Crystals of three elements: density of states near the Fermi level and Fermi velocity

The density of states near the Fermi level and Fermi velocity given here for 15 crystals of three elements are calculated values, obtained with RPBE in Quantum ESPRESSO 7.5. Relaxation of the crystal structures had been carried out with PBE before these calculations. The mean atomic mass follows from the composition and is therefore not a calculated result.

\begin{tabular}{lrrrr}
\hline
crystal & structure & mean atomic mass (u) & DOS within 0.2 eV of the Fermi level (states/eV per atom) & mean Fermi velocity (×10⁵ m/s) \\
\hline
ZnCd2Ag & Heusler & 100 & 0.2 & 13.8 \\
Mg2ZnAg & Heusler & 55 & 0.3 & 12.4 \\
LiGa2Ru & Heusler & 62 & 0.4 & 7.0 \\
AlCu2Pt & Cmmm & 87 & 0.4 & 6.5 \\
AlNiCu2 & Cmmm & 53 & 0.5 & 4.7 \\
RuBC & P-6m2 & 41 & 0.7 & 4.0 \\
Zr2NCl & P-6m2 & 58 & 0.4 & 3.9 \\
CrAuSe2 & P-3m1 & 102 & 0.2 & 3.9 \\
VNiPt & Imm2 & 102 & 0.8 & 3.5 \\
VNiCu & Imm2 & 58 & 0.7 & 3.3 \\
CuSbSe2 & R3m & 86 & 0.4 & 3.3 \\
VNiPd & Imm2 & 72 & 0.9 & 3.3 \\
Co2NiPd & P-6m2 & 71 & 1.1 & 3.1 \\
NiCuRu & I4mm & 74 & 1.3 & 2.7 \\
Co2NiRu & P-6m2 & 69 & 1.4 & 2.5 \\
\hline
\end{tabular}

For the 7 crystals that contain nickel, the mean density of states near the Fermi level amounts to 1.0 states/eV per atom. For all others it is 0.4 states/eV per atom. Crystals with a higher density of states near the Fermi level tend to have a lower Fermi velocity. The tendency is not followed by LiGa2Ru and CrAuSe2. Although the density of states near the Fermi level of LiGa2Ru is higher (0.4 states/eV per atom against 0.2 states/eV per atom), its Fermi velocity is higher than that of CrAuSe2 (7.0 ×10⁵ m/s against 3.9 ×10⁵ m/s).